The ionisation energy and minimum direct gap in this table come from PBE calculations in CP2K and cover 12 films that contain boron. Before these calculations, the structures had been relaxed with PBEsol.

```
crystal,crystal structure,film,ionisation energy (eV),minimum direct gap (eV)
LaB6(111),Pm-3m,4.8 Å,4.149,0.249
GaBSb2(11-20),R3m,8.0 Å,4.577,0.738
Al2BAs3(11-20),P3m1,9.5 Å,5.004,0.769
InBAs2(11-20),P3m1,3.8 Å,5.047,0.953
InBP2(11-20),R3m,3.6 Å,5.468,1.252
CsBSe3(001),P2_1/c,5.9 Å,4.519,1.655
InBAsN(11-20),R3m,3.5 Å,5.066,1.783
AlGaB2N4(010),Cm,7.1 Å,5.301,2.127
CuBS2(110),I-42d,3.5 Å,5.844,2.161
LiGeBO4(100),I-4,6.8 Å,5.884,2.483
AlBN2(11-20),P3m1,10.0 Å,5.017,2.686
BN(11-20),wurtzite,12.7 Å,6.701,4.357
```

The highest ionisation energy in the table belongs to BN(11-20) (6.701 eV), the lowest to LaB6(111) (4.149 eV). As a rule, the higher the ionisation energy, the larger the minimum direct gap, although the trend is not strict. One case against the trend: for InBP2(11-20) the ionisation energy is 5.468 eV and the minimum direct gap is 1.252 eV, for AlBN2(11-20) the ionisation energy is 5.017 eV and the minimum direct gap is 2.686 eV. The higher ionisation energy here comes with the smaller minimum direct gap. The ionisation energy hardly separates InBAs2(11-20) (5.047 eV) from AlBN2(11-20) (5.017 eV). The minimum direct gap does: 0.953 eV against 2.686 eV.